**Crystals of space group Pmmm: transverse speed of sound and maximum zone-centre phonon frequency without LO shift**

This table contains transverse speed of sound and maximum zone-centre phonon frequency without LO shift of 16 crystals of space group Pmmm. The values come from PET-OMat-S calculations run in UPET.

```
crystal	transverse speed of sound (km/s)	max. phonon at Γ, no LO shift (cm⁻¹)
ScCoH2	2.2	1509.2
CuAgAuSn	1.2	148.2
HfTi2TaO8	3.7	790.5
Zr3Hf	1.9	168.0
MnCuPd2	2.2	214.4
TiTaCu2	2.0	245.5
Fe3CoNi5Pt3	2.9	272.4
ErScC4	3.6	945.1
Fe2Co3Ni3	3.2	276.1
Hf2TiNbN4	3.5	553.3
Nb3WO8	3.6	681.9
TiV3O8	4.9	770.3
AlFePtRh	2.5	275.8
LiLaVAs2	2.8	441.0
NiCuAgSn	1.9	191.3
Zr5HfN6	4.0	497.9
```

The data show a tendency for maximum zone-centre phonon frequency without LO shift to increase with transverse speed of sound: entries with a higher transverse speed of sound mostly have a higher maximum zone-centre phonon frequency without LO shift. Compared with ScCoH2, Zr5HfN6 has a higher transverse speed of sound (4.0 km/s against 2.2 km/s) but a lower maximum zone-centre phonon frequency without LO shift (497.9 cm⁻¹ against 1509.2 cm⁻¹), contrary to the tendency. TiV3O8 has the highest transverse speed of sound, at 4.9 km/s. CuAgAuSn has the lowest, at 1.2 km/s.